Maximum zone-centre phonon frequency without LO shift and mean nearest-neighbour distance, crystals of space group P4/mmm

The table lists maximum zone-centre phonon frequency without LO shift and mean nearest-neighbour distance for 6 crystals of space group P4/mmm. All values are calculated with PBE in GPAW 26.7.0.

```
crystal,"max. phonon at Γ, no LO shift (cm⁻¹)",mean nearest-neighbour distance (Å)
RbSnIBr2,54,3.210
TiGa,256,2.816
VAl,324,2.668
Ga2Ag,213,2.635
CaCdF4,376,2.379
TaNbCN,544,2.220
```

Mostly, a crystal with a larger mean nearest-neighbour distance has a lower maximum zone-centre phonon frequency without LO shift. Against the trend, TiGa has a larger mean nearest-neighbour distance than Ga2Ag, 2.816 Å against 2.635 Å, while its maximum zone-centre phonon frequency without LO shift of 256 cm⁻¹ is higher than the 213 cm⁻¹ of Ga2Ag. Mean nearest-neighbour distance is largest for RbSnIBr2 (3.210 Å) and smallest for TaNbCN (2.220 Å).